### Computed minimum direct gaps of selected crystals with the cubic perovskite structure

For 12 crystals with the cubic perovskite structure, the table lists minimum direct gaps as calculated at the PBE level in GPAW. Structural relaxation was done separately, with PBEsol, before these runs. Note on the table: the mean atomic mass is taken from the formula and is not a calculated quantity.

| crystal | minimum direct gap (eV) | mean atomic mass (u) |
|---|---|---|
| CaTiO3 | 2.40 | 27 |
| NaNbO3 | 2.43 | 33 |
| KNbO3 | 2.21 | 36 |
| SrTiO3 | 2.26 | 37 |
| LaAlO3 | 3.64 | 43 |
| CsCaF3 | 7.31 | 46 |
| CaHfO3 | 4.00 | 53 |
| BaZrO3 | 3.43 | 55 |
| SrHfO3 | 4.07 | 63 |
| PbZrO3 | 2.42 | 69 |
| TlSnF3 | 1.61 | 76 |
| CsPbI3 | 1.22 | 144 |

There is no evident tendency linking minimum direct gap and mean atomic mass among these entries. I find the largest value of minimum direct gap for CsCaF3, 7.31 eV, and the smallest for CsPbI3, 1.22 eV. I find a mean minimum direct gap of 4.57 eV for the 3 crystals that contain calcium and of 2.59 eV for the remainder.